Gap between filled and empty levels and maximum atomic spin moment of point defects in crystals that contain titanium: calculated values

Listed below are the gap between filled and empty levels and maximum atomic spin moment of 11 point defects in crystals that contain titanium. All values were calculated at the PBE+U level, with SIESTA used throughout. The geometries used were obtained from a preceding relaxation with PBEsol.

```json
[
  {"crystal": "BaTiB2O6", "crystal structure": "R-3", "defect": "V-doped, cell of 40 atoms", "gap between filled and empty levels (eV)": 1.860, "max. spin moment of an atom (μB)": 1.0},
  {"crystal": "HfTiO4", "crystal structure": "P2_12_12", "defect": "Ti vacancy, cell of 23 atoms", "gap between filled and empty levels (eV)": 0.000, "max. spin moment of an atom (μB)": 0.7},
  {"crystal": "LuScTi2O7", "crystal structure": "C2", "defect": "25% V", "gap between filled and empty levels (eV)": 1.404, "max. spin moment of an atom (μB)": 0.9},
  {"crystal": "BaSrTi2O6", "crystal structure": "P4mm", "defect": "Ti vacancy (site 1 of 2), cell of 29 atoms", "gap between filled and empty levels (eV)": 0.000, "max. spin moment of an atom (μB)": 0.6},
  {"crystal": "TiO2", "crystal structure": "P4_2/mnm", "defect": "Cl-doped, cell of 24 atoms", "gap between filled and empty levels (eV)": 0.226, "max. spin moment of an atom (μB)": 0.4},
  {"crystal": "BaTiO3", "crystal structure": "R3m", "defect": "4.76% N", "gap between filled and empty levels (eV)": 0.515, "max. spin moment of an atom (μB)": 0.7},
  {"crystal": "SrTiO3", "crystal structure": "P4/mmm", "defect": "N-doped, +1.5% biaxial strain in the (001) plane, cell of 30 atoms", "gap between filled and empty levels (eV)": 0.304, "max. spin moment of an atom (μB)": 0.7},
  {"crystal": "HfTi3O8", "crystal structure": "Cm", "defect": "N-doped, cell of 36 atoms", "gap between filled and empty levels (eV)": 0.545, "max. spin moment of an atom (μB)": 0.7},
  {"crystal": "ZrHf2TiO8", "crystal structure": "P-42m", "defect": "Ta-doped, cell of 48 atoms", "gap between filled and empty levels (eV)": 0.177, "max. spin moment of an atom (μB)": 0.5},
  {"crystal": "ZrHfTi2O8", "crystal structure": "Pm", "defect": "Ti vacancy (site 1 of 2), cell of 23 atoms", "gap between filled and empty levels (eV)": 0.515, "max. spin moment of an atom (μB)": 1.0},
  {"crystal": "ZrTi2Pb3O9", "crystal structure": "Pm", "defect": "Fe-doped, cell of 30 atoms", "gap between filled and empty levels (eV)": 0.581, "max. spin moment of an atom (μB)": 3.5}
]
```

Where the gap between filled and empty levels is larger, the maximum atomic spin moment is mostly larger too. Not every pair fits. For Cl-doped TiO2 the gap between filled and empty levels is 0.226 eV and the maximum atomic spin moment is 0.4 μB. For the Ti vacancy in HfTiO4 they are 0.000 eV and 0.7 μB. The maximum atomic spin moment of Cl-doped TiO2 is smaller, although its gap between filled and empty levels is larger.